This memo collects calculated mean nearest-neighbour distance and maximum zone-centre phonon frequency without LO shift for 11 crystals of space group P-3m1. The calculations were run with vdW-DF-C09 in SIESTA.

```
crystal     mean nearest-neighbour distance (Å)  max. phonon at Γ, no LO shift (cm⁻¹)
NiH2O2                                    1.205                                  3457
Sc2GaN3                                   2.194                                   649
NbSn3S8                                   2.539                                   335
Mg3As2                                    2.685                                   292
CdAg2S2                                   2.647                                   264
Ag2PbS2                                   2.693                                   259
Mg3Sb2                                    2.895                                   258
MgPb2TeSe2                                2.984                                   235
Mg3Bi2                                    2.979                                   232
Sn3Se2S                                   2.963                                   205
In2NiPdSn4                                2.710                                   199
```

The maximum zone-centre phonon frequency without LO shift and the mean nearest-neighbour distance mostly move in opposite directions. A crystal with a higher maximum zone-centre phonon frequency without LO shift usually has a smaller mean nearest-neighbour distance. One exception: MgPb2TeSe2 has a higher maximum zone-centre phonon frequency without LO shift than In2NiPdSn4 (235 cm⁻¹ against 199 cm⁻¹), while the mean nearest-neighbour distance of MgPb2TeSe2 is larger (2.984 Å against 2.710 Å). The series Mg3As2 292 cm⁻¹, Mg3Sb2 258 cm⁻¹, Mg3Bi2 232 cm⁻¹ differs only in one element, taken further down the same group each time. Along it, the maximum zone-centre phonon frequency without LO shift decreases steadily.